## Gallium-doped crystals: calculated density of states near the Fermi level and distance to the site's neighbours

The table below lists the calculated density of states near the Fermi level and distance to the site's neighbours of 8 gallium-doped crystals. All values were obtained with PBE+D3(BJ) in VASP.

```
crystal    crystal structure                                                                defect  DOS within 0.4 eV of the Fermi level (states/eV per atom)  mean distance to neighbours (Å)
SnO                   P4/nmm                                            Ga-doped, cell of 32 atoms                                                        0.1                             2.17
TiPtS4                 P-3m1                                            Ga-doped, cell of 24 atoms                                                        0.2                             2.46
Pt3Se4S2               P-3m1                                            Ga-doped, cell of 36 atoms                                                        0.2                             2.56
HfSnTe2S2               P3m1  Ga-doped, −0.5% biaxial strain in the (0001) plane, cell of 24 atoms                                                        0.3                             2.68
TaWSe2S2               P-6m2                                            Ga-doped, cell of 24 atoms                                                        0.3                             2.50
TiMoTe2S2               P3m1                                            Ga-doped, cell of 24 atoms                                                        0.3                             2.26
PtTe                    R-3m                                            Ga-doped, cell of 28 atoms                                                        0.5                             2.71
TiSnTe4                 P3m1                                            Ga-doped, cell of 24 atoms                                                        0.6                             2.80
```

Among these crystals, Ga-doped TiSnTe4 has the highest density of states near the Fermi level at 0.6 states/eV per atom, while Ga-doped SnO has the lowest at 0.1 states/eV per atom. Crystals with a higher density of states near the Fermi level tend to have a larger distance to the site's neighbours as well. Compare Ga-doped TiMoTe2S2 with Ga-doped Pt3Se4S2. The density of states near the Fermi level is higher for Ga-doped TiMoTe2S2 (0.3 states/eV per atom against 0.2 states/eV per atom), but the distance to the site's neighbours of Ga-doped TiMoTe2S2 is smaller (2.26 Å against 2.56 Å). Averaged over the 4 crystals that contain tellurium, the density of states near the Fermi level is 0.4 states/eV per atom, compared with 0.2 states/eV per atom for the remaining ones.